This section collects band gap, electron affinity and ionisation energy for 10 films with (001) faces. All values are my own MS2 results from VASP 6.6.1. I took the structures from an earlier relaxation at the PBEsol level.

| crystal | crystal structure | film | band gap (eV) | electron affinity (eV) | ionisation energy (eV) |
|---|---|---|---|---|---|
| Na2Li3F5(001) | – | 10 Å, Na at the surface | 5.94 | 0.574 | 6.516 |
| RbCl(001) | rock salt | 16.4 Å | 5.43 | 0.809 | 6.238 |
| HfTiO4(001) | P2_1 | 15.1 Å | 2.88 | 1.596 | 4.478 |
| MgS(001) | rock salt | 5.2 Å | 3.81 | 2.181 | 5.990 |
| SnF2(001) | P4_12_12 | 12.4 Å | 3.47 | 2.376 | 5.842 |
| HfO2(001) | P2_1/c | 10.3 Å | 3.91 | 3.311 | 7.217 |
| PbSe(001) | – | 9 Å, Pb at the surface | 0.91 | 3.665 | 4.580 |
| RbTcO4(001) | I4_1/a | 9.8 Å | 3.83 | 3.865 | 7.690 |
| Bi2Se3(001) | Pnma | 11.4 Å | 1.25 | 4.300 | 5.546 |
| ZnO(001) | rock salt | 6.4 Å | 0.80 | 4.310 | 5.112 |

I find the largest value of electron affinity for ZnO(001), 4.310 eV, and the smallest for Na2Li3F5(001), 0.574 eV. On the whole, the electron affinity falls as the band gap rises, though not for every pair.

HfO2(001) goes against this. Its band gap is larger than that of HfTiO4(001) (3.91 eV against 2.88 eV), yet its electron affinity is larger (3.311 eV against 1.596 eV). I see the same kind of exception when comparing RbTcO4(001) with SnF2(001). The band gap of RbTcO4(001) is larger, 3.83 eV against 3.47 eV, yet the electron affinity of RbTcO4(001) is larger, 3.865 eV against 2.376 eV for SnF2(001). MgS(001) and RbTcO4(001) have nearly the same band gap (3.81 eV and 3.83 eV) but clearly different electron affinity (2.181 eV and 3.865 eV).